# Calculated elastic constant C12, elastic constant C33 and elastic constant C11 for crystals of three elements

This entry collects elastic constant C12, elastic constant C33 and elastic constant C11 of 11 crystals of three elements, each obtained with PET-MAD-S 1.6 in UPET.

| crystal | structure | C12 (GPa) | C33 (GPa) | C11 (GPa) |
|---|---|---|---|---|
| HfZnO3 | R3c | 147 | 243.97 | 315.85 |
| AgIr2W | P4/mmm | 107 | 288.09 | 312.97 |
| Ni2NF | P-4m2 | 61 | 369.68 | 225.43 |
| Zr3Ge3N8 | R3 | 69 | 280.66 | 222.08 |
| Al4AsP3 | R3m | 47 | 156.68 | 146.27 |
| MgCu2Se2 | P-4m2 | 47 | 80.50 | 104.21 |
| BaCd2P2 | P-3m1 | 29 | 95.45 | 101.57 |
| AlAgTe2 | R-3m | 38 | 84.99 | 100.95 |
| SiGe2Pb | P-4m2 | 33 | 83.18 | 100.81 |
| Ga5SbAs6 | P31m | 50 | 69.96 | 70.93 |
| GaInBi2 | P3m1 | 28 | 74.82 | 63.48 |

As a rule, though not strictly, elastic constants C11 and elastic constants C33 rise together in this table. HfZnO3 and Ni2NF go against this tendency: HfZnO3 has the higher elastic constant C11 (315.85 GPa against 225.43 GPa), yet its elastic constant C33 is lower (243.97 GPa against 369.68 GPa). The elastic constant C33 ranges from 69.96 GPa for Ga5SbAs6 to 369.68 GPa for Ni2NF.